Crystals that contain sulfur: longitudinal speed of sound, Poisson's ratio and Young's modulus

The following table collects calculated values of the longitudinal speed of sound, Poisson's ratio and Young's modulus for 11 crystals that contain sulfur. Each value was obtained with PBEsol+D3(BJ), as implemented in SIESTA.

```
crystal	longitudinal speed of sound (km/s)	Poisson's ratio	Young's modulus (GPa)
MgHg3Se2S2 (R3m)	3.288	0.4207	28.5
Cd3HgSe2S2 (Pmm2)	3.603	0.4091	34.1
MgCd3S4 (P-43m)	4.386	0.3897	41.2
MgCdS2 (P-4m2)	4.859	0.3804	44.9
Mg3CdS4 (P-43m)	5.335	0.3788	43.5
CdZnS2 (P-4m2)	4.981	0.3761	64.7
MgZnIn4S8 (F-43m)	4.989	0.3548	67.0
Li2CdSnS4 (I-42m)	4.246	0.3507	40.5
Zn4CdSe3S2 (I-4m2)	4.618	0.3410	70.2
Zn4SeS3 (P-43m)	5.238	0.3168	88.2
Ca8Bi4SO (Cmmm)	4.209	0.2384	79.9
```

Where the Poisson's ratio is higher, the Young's modulus is mostly lower. MgCdS2 and Li2CdSnS4 run against this tendency. MgCdS2 has the higher Poisson's ratio (0.3804 against 0.3507), yet its Young's modulus is higher (44.9 GPa against 40.5 GPa). Averaged over the 4 crystals that contain zinc, the Young's modulus is 72.5 GPa. The remaining crystals average 44.7 GPa.